# Crystals of space group Amm2 that contain selenium: calculated volume per atom, lattice parameter c and lattice parameter b

This screening covered 7 crystals of space group Amm2 that contain selenium. Their volume per atom, lattice parameter c and lattice parameter b were computed with HSE06 in VASP and are collected in the table. Keep in mind that the mean atomic mass is taken from the formula and is not an output of the calculations.

\begin{tabular}{lrrrr}
\hline
crystal & mean atomic mass (u) & volume per atom (Å³) & c (Å) & b (Å) \\
\hline
GaInCd4Ag2Se8 & 93 & 27.8 & 11.865 & 8.6623 \\
ZnHg3TeSe2S & 123 & 28.4 & 12.284 & 8.6508 \\
ZnCd3TeSe2S & 90 & 28.0 & 12.162 & 8.6170 \\
ZnCd3Se3S & 84 & 26.6 & 11.980 & 8.4675 \\
Mg3ZnTeSe2S & 57 & 26.2 & 11.873 & 8.4313 \\
Zn4AlGaAg2Se8 & 75 & 24.0 & 11.241 & 8.2611 \\
CdCu2SnSe2S2 & 73 & 23.1 & 11.192 & 8.1256 \\
\hline
\end{tabular}

Where the volume per atom is larger, the lattice parameter c is usually larger too. The rule does not hold for every pair. Although GaInCd4Ag2Se8 has the larger volume per atom (27.8 Å³, compared with 26.6 Å³ for ZnCd3Se3S), its lattice parameter c of 11.865 Å is smaller than the 11.980 Å of ZnCd3Se3S. If we split the table into crystals that contain tellurium and those that do not, the 3 in the first group have a mean lattice parameter c of 12.106 Å and the rest a mean of 11.569 Å. The lattice parameter c ranges from 11.192 Å for CdCu2SnSe2S2 to 12.284 Å for ZnHg3TeSe2S. Some of the crystals considered here exist only on paper, and calculations like these do not show which of them can be made.